## Computed values for crystals of three elements: effective hole mass and band gap

Calculated with LDA in FLEUR MaX-R8.1, the effective hole mass and band gap of 8 crystals of three elements are set out below. Before these calculations, the crystal structures were relaxed with r2SCAN+rVV10. The mean atomic mass is not a calculated result but follows from the formula.

\begin{tabular}{lrrr}
\hline
crystal & mean atomic mass (u) & hole mass (mₑ) & band gap (eV) \\
\hline
Ge2Bi2Se5 (P-3m1) & 106.5 & 0.23 & 0.33 \\
As2Te2Se (R-3m) & 96.8 & 0.26 & 0.33 \\
Sc4GeTe7 (P-3m1) & 95.5 & 0.38 & 0.43 \\
CdSnO2 (P4/nmm) & 65.8 & 0.68 & 0.90 \\
Ge2Sb2S5 (P-3m1) & 61.0 & 0.29 & 0.35 \\
ZnSnO2 (P4mm) & 54.0 & 1.32 & 1.44 \\
MgSnS2 (P4/nmm) & 51.8 & 1.09 & 0.52 \\
Ge2OF2 (C2/m) & 39.9 & 0.86 & 3.03 \\
\hline
\end{tabular}

The 3 crystals that contain oxygen have a mean band gap of 1.79 eV, against 0.39 eV for the rest. The effective hole masses and band gaps broadly rise together: crystals with a larger effective hole mass mostly show a larger band gap. The tendency does not hold for ZnSnO2 and Ge2OF2. Here the crystal with the larger effective hole mass, ZnSnO2 (1.32 mₑ against 0.86 mₑ), has the smaller band gap (1.44 eV against 3.03 eV).